Set: 15 crystals of four elements. Quantities: band gap, density and mean nearest-neighbour distance. Source: LAK calculations in VASP. Mean atomic mass is a property of the formula, not an output of the calculations.

| crystal | structure | band gap (eV) | density (g/cm³) | mean nearest-neighbour distance (Å) | mean atomic mass (u) |
|---|---|---|---|---|---|
| Zr6FeTeS | P-6 | 0.00 | 6.86 | 2.7419 | 84.8 |
| AlInSbAs | R3m | 0.55 | 4.64 | 2.5905 | 84.6 |
| TaWMoN3 | R3 | 0.00 | 13.11 | 2.2044 | 83.8 |
| TaNbCN | Cm | 0.00 | 11.05 | 2.2179 | 75.0 |
| CoPd2PtSi4 | Pm | 0.00 | 8.36 | 2.3757 | 72.4 |
| Zr2SnPb3O9 | Cm | 3.61 | 7.97 | 2.1293 | 71.1 |
| Ca2LaGeP | P4mm | 0.21 | 3.17 | 2.8211 | 64.5 |
| CoNiSiGe | Pmm2 | 0.00 | 7.44 | 2.3719 | 54.6 |
| Ti2SnPbO6 | P4mm | 1.28 | 6.13 | 1.9815 | 51.8 |
| ZrHf2SiO8 | I-4m2 | 4.75 | 6.88 | 1.8447 | 50.4 |
| La2ScAlO6 | Fm-3m | 3.71 | 6.02 | 2.0853 | 44.6 |
| CaTi2PbO6 | Cmcm | 1.78 | 6.07 | 2.0920 | 43.9 |
| Zn3AlInO6 | R3m | 1.97 | 5.55 | 1.9706 | 39.4 |
| LaYAl2O6 | Imm2 | 4.75 | 5.83 | 1.9966 | 37.8 |
| Al2GaInN4 | Pm | 2.39 | 5.05 | 1.9312 | 36.8 |

Mean nearest-neighbour distance: 2.0853 Å for La2ScAlO6, 2.0920 Å for CaTi2PbO6. Band gap: 3.71 eV and 1.78 eV. Close in the first, clearly apart in the second. In most cases, where the mean nearest-neighbour distance is larger, the band gap is smaller. Not all pairs follow the trend. AlInSbAs has a larger mean nearest-neighbour distance than TaWMoN3 (2.5905 Å vs. 2.2044 Å). Its band gap is larger, though: 0.55 eV vs. 0.00 eV. Group 1: the 7 crystals that contain oxygen, mean band gap 3.12 eV. Group 2: all others, mean band gap 0.39 eV.